The volume per atom and density given here for 9 elemental crystals were calculated, with PBEsol as the method and the unnamed code as the code.

```
crystal  structure  volume per atom (Å³)  density (g/cm³)
Ge        P6_3/mmc                 22.82              5.3
Br        P6_3/mmc                 40.41              3.3
Co             fcc                 10.48              9.3
Si           P-6m2                 20.03              2.3
Au            Cmcm                 17.04             19.2
Pd         diamond                 22.97              7.7
Rb         diamond                120.17              1.2
Hf             P-1                 21.54             13.8
W            Pm-3n                 15.92             19.2
```

As a rule, the density tends to be lower where the volume per atom is larger. Compare Pd and Si: Pd has a larger volume per atom, 22.97 Å³ against 20.03 Å³, and still its density of 7.7 g/cm³ is higher than the 2.3 g/cm³ of Si. Comparing Pd with Si, the larger volume per atom belongs to Pd, but so does the heavier mean atomic mass (106.42 u against 28.09 u). Density is mean atomic mass over volume per atom, and here the mass wins, so Pd is the denser of the two. Of all entries, Rb has the largest volume per atom (120.17 Å³), while Co has the smallest (10.48 Å³).